## Calculated values of mean nearest-neighbour distance, electron affinity, surface energy and band gap for films that contain bismuth

We calculate the mean nearest-neighbour distance, electron affinity, surface energy and band gap of 11 films that contain bismuth with PBEsol in VASP, and the table below gives the results.

```
crystal           crystal structure    film  mean nearest-neighbour distance (Å)  electron affinity (eV)  surface energy (J/m²)  band gap (eV)
BiSbTe2S(010)                    Pm  10.5 Å                                2.718                   4.412                  0.408           0.53
In5BiSb4(100)                  Imm2   9.3 Å                                2.824                   3.865                  0.411           0.61
LiBiTeSe(100)                Pmn2_1   6.7 Å                                2.776                   4.259                  0.388           0.63
AgBiPI(11-20)                   R3m   8.1 Å                                2.540                   4.211                  0.242           0.72
BiSb3Te4Se2(010)                 Cm   8.4 Å                                2.738                   4.143                  0.376           0.74
SrHfBiSb(11-20)                 R3m   4.3 Å                                2.933                   3.469                  0.650           0.74
Li3Bi(0001)                P6_3/mmc   8.5 Å                                2.706                   2.128                  0.366           0.90
Bi2SeO2(101)                 I4/mmm  11.1 Å                                2.354                   3.285                  0.509           1.31
Bi2O3(001)                  P-42_1c   8.3 Å                                2.137                   4.519                  0.675           1.77
BiVO4(110)                 I4_1/amd   7.7 Å                                1.817                   5.278                  0.568           2.20
AlBiO3(11-20)                   R3c   5.4 Å                                1.867                   2.095                  0.772           2.29
```

In most cases, a larger band gap goes with a smaller mean nearest-neighbour distance. SrHfBiSb(11-20) and BiSbTe2S(010) go against this tendency. The band gap of SrHfBiSb(11-20) is larger (0.74 eV against 0.53 eV), yet its mean nearest-neighbour distance is larger (2.933 Å against 2.718 Å).